For 10 films with (11-20) faces that contain bismuth, surface energy and electron affinity were calculated with r2SCAN using the unnamed plane-wave code. The results are listed below.

```
crystal	crystal structure	film	surface energy (J/m²)	electron affinity (eV)
GaBiTeO6(11-20)	P312	7.8 Å	1.188	4.86
InBiO3(11-20)	R3c	8.8 Å	1.069	3.53
InBiSbAs(11-20)	R3m	4.1 Å	0.162	4.15
Sr2ScBiO6(11-20)	R-3	11.6 Å	1.215	4.55
Sc2BiP(11-20)	P6_3/mmc	3.8 Å	0.834	4.72
AlBiO3(11-20)	R-3	10.1 Å	0.863	2.99
BaAgBi(11-20)	P6_3/mmc	7.4 Å	0.681	3.63
AlGaBiAs(11-20)	R3m	12.6 Å	0.417	4.07
Ga2BiSb(11-20)	R3m	9.0 Å	0.458	3.94
KBiS2(11-20)	R-3m	10.4 Å	0.485	3.02
```

The data show no consistent pattern between surface energy and electron affinity.